### Elastic constant C13, transverse speed of sound, bulk modulus and Young's modulus: values for crystals of space group R32

This table collects calculated elastic constant C13, transverse speed of sound, bulk modulus and Young's modulus for 17 crystals of space group R32. All values come from SevenNet-l3i5 calculations carried out in SevenNet.

```
crystal,C13 (GPa),transverse speed of sound (km/s),bulk modulus (GPa),Young's modulus (GPa)
VCr2N3,181.67,5.261,368.0,469.87
Ta2NbN3,151.14,3.931,334.8,485.95
ScGaO3,116.40,3.897,181.4,196.70
AlInO3,111.78,3.804,189.2,218.84
ZnSiO3,103.38,3.727,202.1,190.19
MgSnO3,84.71,3.631,143.7,183.80
CrWMoN3,165.32,3.522,313.9,347.86
NaLiTa2O6,89.07,3.381,134.2,199.45
Nb3V3As2,163.49,3.225,211.8,216.38
ZnSnO3,95.24,2.740,151.0,131.60
La3AlO6,71.49,2.724,112.1,113.24
AlInS3,53.24,2.696,83.7,76.67
RbMg2BO3F2,9.15,2.633,26.3,40.60
IrRu5,248.88,2.600,317.4,254.02
CdPbO3,77.99,2.091,113.0,98.85
AlInSe3,42.81,1.855,64.8,49.75
HgGeO3,80.73,1.676,140.6,69.39
```

In this table the highest elastic constant C13 belongs to IrRu5 (248.88 GPa) and the lowest to RbMg2BO3F2 (9.15 GPa). There is a general tendency for the elastic constant C13 to be higher in crystals with a higher bulk modulus.

One exception is Ta2NbN3: its bulk modulus of 334.8 GPa is higher than the 313.9 GPa of CrWMoN3, but its elastic constant C13, 151.14 GPa, is lower than that of CrWMoN3, 165.32 GPa. For AlInO3 111.78 GPa, AlInS3 53.24 GPa, AlInSe3 42.81 GPa, where one element moves down its group, the elastic constant C13 diminishes throughout. Crystals that contain nitrogen, 3 in number, show a mean elastic constant C13 of 166.04 GPa, compared with 96.31 GPa for the rest.